### Sheets that contain sulfur: minimum direct gap, electron affinity and ionisation energy

Values of minimum direct gap, electron affinity and ionisation energy for 16 sheets that contain sulfur are given below. They were computed with VASP using optB86b-vdW. Input structures: relaxed with PBE+D3(BJ).

| crystal | form | minimum direct gap (eV) | electron affinity (eV) | ionisation energy (eV) |
|---|---|---|---|---|
| SnS2 | 3 layers | 1.664 | 5.4 | 6.80 |
| ZrSnS4 | single layer | 0.870 | 6.4 | 6.65 |
| ZrHfS4 | single layer | 1.112 | 5.4 | 6.49 |
| ZrS2 | 3 layers | 1.601 | 5.5 | 6.49 |
| HfS2 | 3 layers | 1.897 | 5.4 | 6.45 |
| Pd3P2S8 | 3 layers | 1.635 | 4.9 | 6.33 |
| Hf2TiS6 | 2 layers | 0.520 | 5.8 | 6.25 |
| GaS | 2 layers | 2.124 | 4.0 | 6.13 |
| PtSnS4 | 3 layers | 1.299 | 5.1 | 6.11 |
| HfS3 | single layer | 1.135 | 5.0 | 6.04 |
| TaReS4 | single layer | 1.553 | 4.5 | 5.87 |
| MoS2 | turned 180°, S over S | 1.797 | 4.3 | 5.84 |
| Zr2Se3S | 2 layers | 0.379 | 5.4 | 5.77 |
| MoSeS | single layer | 1.680 | 4.0 | 5.71 |
| WMoS4 | 2 layers | 1.654 | 4.3 | 5.52 |
| MgAu2SiS4 | 2 layers | 1.826 | 3.7 | 5.47 |

Electron affinity and ionisation energy tend to rise together across the table. The tendency does not hold for Zr2Se3S compared with GaS. Although Zr2Se3S has the larger electron affinity (5.4 eV, against 4.0 eV for GaS), its ionisation energy of 5.77 eV is lower than the 6.13 eV of GaS. The 3 crystals that contain molybdenum have a mean ionisation energy of 5.69 eV. For the others, the mean is 6.22 eV.